# Mean nearest-neighbour distance, transverse speed of sound and longitudinal speed of sound of crystals that contain boron

For 7 crystals that contain boron, the table reports the mean nearest-neighbour distance, transverse speed of sound and longitudinal speed of sound. These are calculated values: GPAW was used with r2SCAN throughout.

```
crystal,mean nearest-neighbour distance (Å),transverse speed of sound (km/s),longitudinal speed of sound (km/s)
ScB2 (P6/mmm),2.05,7.439,11.255
VB2 (P6/mmm),1.92,6.965,10.981
AlB3As4 (Amm2),2.13,4.337,7.024
HfTaB2 (P4/mmm),2.35,3.333,5.708
GaBP2 (P-4m2),2.12,4.784,7.934
YB2 (P6/mmm),2.17,5.585,8.648
MoB3 (R-3m),1.87,6.302,10.008
```

Looking at the mean nearest-neighbour distance and the longitudinal speed of sound side by side, one tends to fall as the other rises. Not every pair follows the trend. ScB2, whose mean nearest-neighbour distance is larger than that of MoB3 (2.05 Å versus 1.87 Å), has a longitudinal speed of sound of 11.255 km/s, which is higher than the 10.008 km/s found for MoB3. The mean nearest-neighbour distance ranges from 1.87 Å for MoB3 to 2.35 Å for HfTaB2.